### Computed surface energy, band gap and electron affinity for a set of films with (11-20) faces that contain sulfur

For 16 films with (11-20) faces that contain sulfur, the surface energy, band gap and electron affinity were calculated with PBE, using VASP. The results are given in the table below.

\begin{tabular}{lrrrrr}
\hline
crystal & crystal structure & film & surface energy (J/m²) & band gap (eV) & electron affinity (eV) \\
\hline
NaBiS2(11-20) & R-3m & 8.1 Å & 0.35 & 1.90 & 2.950 \\
Cd5Se2S3(11-20) & R3m & 4.3 Å & 0.24 & 2.02 & 3.894 \\
MgZnSeS(11-20) & R3m & 4.0 Å & 0.29 & 2.96 & 3.329 \\
La2SO2(11-20) & P-3m1 & 10.2 Å & 0.85 & 2.44 & 1.718 \\
Mg3TeSeS(11-20) & P3m1 & 6.4 Å & 0.39 & 2.32 & 3.287 \\
ZnCdSeS(11-20) & P3m1 & 6.1 Å & 0.22 & 1.99 & 3.943 \\
MgCdS2(11-20) & R-3m & 7.6 Å & 0.63 & 0.93 & 4.352 \\
SnPbTeS(11-20) & R3m & 11.0 Å & 0.28 & 0.52 & 3.917 \\
CdPbSeS(11-20) & R3m & 10.6 Å & 0.25 & 1.63 & 3.576 \\
Cd5Se4S(11-20) & R3m & 4.3 Å & 0.22 & 1.92 & 3.890 \\
Zn2SeS(11-20) & R3m & 5.9 Å & 0.37 & 2.15 & 3.705 \\
ZnS(11-20) & P6\_3mc & 5.8 Å & 0.42 & 2.64 & 3.546 \\
LiAlS2(11-20) & R3m & 5.7 Å & 0.39 & 2.06 & 4.053 \\
Zn4CdTe2S3(11-20) & R3m & 4.1 Å & 0.15 & 2.50 & 3.265 \\
ZnHg4S5(11-20) & R3m & 6.2 Å & 0.20 & 1.09 & 4.627 \\
Al2CS(11-20) & R-3m & 9.6 Å & 1.44 & 0.16 & 4.585 \\
\hline
\end{tabular}

Knowing the surface energy of a crystal in this table says little about its electron affinity.